Crystals that contain selenium: calculated maximum atomic spin moments

We calculated the maximum atomic spin moments of 8 crystals that contain selenium with PW91, using GPAW, and the results are collected in the table. For the structures themselves we relied on a previous relaxation with PBE. The mean atomic mass comes straight from the formula and is not an outcome of the calculations.

| crystal | structure | max. spin moment of an atom (μB) | mean atomic mass (u) |
|---|---|---|---|
| MnCdSe2 | R3m | 4.236 | 81 |
| Mn2TeSe | P-6m2 | 3.894 | 79 |
| MnGaCu2Se4 | I-4 | 3.836 | 71 |
| FeCu2SnSe4 | Fmm2 | 3.022 | 77 |
| Fe2TeSe | P-6m2 | 2.668 | 80 |
| TlFe3Se3 | P6_3/m | 2.011 | 87 |
| HfMoSe4 | P-4m2 | 1.615 | 98 |
| BaV2PbSe6 | P-6m2 | 1.067 | 92 |

The largest maximum atomic spin moment in the table belongs to MnCdSe2, at 4.236 μB, and the smallest to BaV2PbSe6, at 1.067 μB. As a rule, though not a strict one, the crystals with a larger maximum atomic spin moment are those with a lower mean atomic mass. MnCdSe2 does not fit this tendency: its maximum atomic spin moment is larger than that of FeCu2SnSe4 (4.236 μB against 3.022 μB), yet its mean atomic mass is higher (81 u against 77 u). The 3 crystals that contain manganese have a mean maximum atomic spin moment of 3.989 μB, the others one of 2.077 μB.